## Point defects in crystals that contain silicon: outward shift of the neighbours, defect formation energy and gap between filled and empty levels

Below are outward shift of the neighbours, defect formation energy and gap between filled and empty levels for 11 point defects in crystals that contain silicon, as obtained from calculations with PBE in GPAW 26.7.0.

| crystal | crystal structure | defect | mean outward shift of neighbours (Å) | defect formation energy (eV) | gap between filled and empty levels (eV) |
|---|---|---|---|---|---|
| SiGe3 | P3m1 | Ge vacancy (next to 3 Ge and 1 Si), cell of 35 atoms | -0.3 | 2.2 | 0.00 |
| SiGe5 | Imm2 | Ge vacancy (next to 3 Ge and 1 Si), cell of 29 atoms | -0.3 | 2.7 | 0.00 |
| Si3Ge5 | P-42m | Ge vacancy (next to 4 Ge), −1% biaxial strain in the (001) plane, cell of 31 atoms | -0.3 | 2.6 | 0.00 |
| SiGe4 | C2/m | Si vacancy, cell of 29 atoms | -0.3 | 2.4 | 0.00 |
| Si2SnC3 | Imm2 | C-on-Si antisite, cell of 30 atoms | -0.2 | 3.9 | 1.04 |
| Si3Ge2 | R3m | Ge vacancy (site 1 of 4), cell of 39 atoms | -0.2 | 3.1 | 0.00 |
| SiC | zinc blende | C-on-Si antisite, cell of 54 atoms | -0.2 | 3.1 | 1.37 |
| Ge2SiN4 | I-42d | Si-on-Ge antisite, cell of 28 atoms | -0.1 | -2.2 | 2.27 |
| Si4GeC5 | I-4m2 | Si-on-Ge antisite, cell of 50 atoms | -0.1 | -1.3 | 1.41 |
| Si5Ge3C2 | C2 | Ge-on-Si antisite (site 2 of 3), cell of 30 atoms | 0.0 | 0.1 | 0.59 |
| Si13Ge3 | Cm | Si vacancy (site 9 of 13), cell of 31 atoms | 0.2 | 2.8 | 0.31 |

Mean gap between filled and empty levels: 1.10 eV for the 4 crystals that contain carbon, 0.37 eV for the remaining ones. Where the outward shift of the neighbours is larger, the gap between filled and empty levels is usually larger too. The tendency does not hold for the Si vacancy in Si13Ge3 compared with the C-on-Si antisite in SiC. With outward shift of the neighbours values of 0.2 Å and -0.2 Å, their gaps between filled and empty levels are 0.31 eV and 1.37 eV, so the gap between filled and empty levels of the Si vacancy in Si13Ge3 is smaller. The energies below are for neutral defects and assume that atoms are exchanged with the pure elements.